**Calculated maximum shift of a host atom and outward shift of the neighbours for tin vacancies**

The following 10 tin vacancies were calculated with PBE in VASP 6.6.1. The table gives their maximum shift of a host atom and outward shift of the neighbours.

```
crystal      crystal structure                                      defect  max. shift of a host atom (Å)  mean outward shift of neighbours (Å)
Si5Ge2Sn                   R3m                Sn vacancy, cell of 31 atoms                           0.71                                -0.526
Ge5Sn3                    P3m1  Sn vacancy (site 3 of 3), cell of 31 atoms                           0.51                                -0.490
GeSn                      P3m1  Sn vacancy (site 2 of 4), cell of 31 atoms                           0.46                                -0.448
TiSn3S8                   R-3m                Sn vacancy, cell of 23 atoms                           0.89                                -0.152
Ge2Sn4Te5Se               P3m1  Sn vacancy (site 4 of 4), cell of 35 atoms                           0.16                                 0.040
PtSn2                 fluorite                Sn vacancy, cell of 23 atoms                           0.16                                 0.093
HfGeSn2O8                   Pm  Sn vacancy (site 1 of 2), cell of 23 atoms                           0.29                                 0.106
BaSnO3        cubic perovskite                Sn vacancy, cell of 39 atoms                           0.13                                 0.116
SnSiO4                I4_1/amd                Sn vacancy, cell of 35 atoms                           0.16                                 0.117
MgCuSn            half-Heusler                Sn vacancy, cell of 23 atoms                           0.12                                 0.122
```

The outward shift of the neighbours mostly decreases as the maximum shift of a host atom increases, with some exceptions. The tendency does not hold for the Sn vacancy in TiSn3S8 and the Sn vacancy in Ge5Sn3. Although the Sn vacancy in TiSn3S8 has a larger maximum shift of a host atom (0.89 Å against 0.51 Å), its outward shift of the neighbours is larger (-0.152 Å against -0.490 Å).

A further case concerns the Sn vacancy in HfGeSn2O8 and the Sn vacancy in Ge2Sn4Te5Se. Here the Sn vacancy in HfGeSn2O8 has the larger maximum shift of a host atom, 0.29 Å against 0.16 Å for the Sn vacancy in Ge2Sn4Te5Se, and its outward shift of the neighbours (0.106 Å) is still larger than that of the Sn vacancy in Ge2Sn4Te5Se (0.040 Å). The Sn vacancy in TiSn3S8 shows the largest maximum shift of a host atom in the table (0.89 Å). The smallest maximum shift of a host atom belongs to the Sn vacancy in MgCuSn (0.12 Å).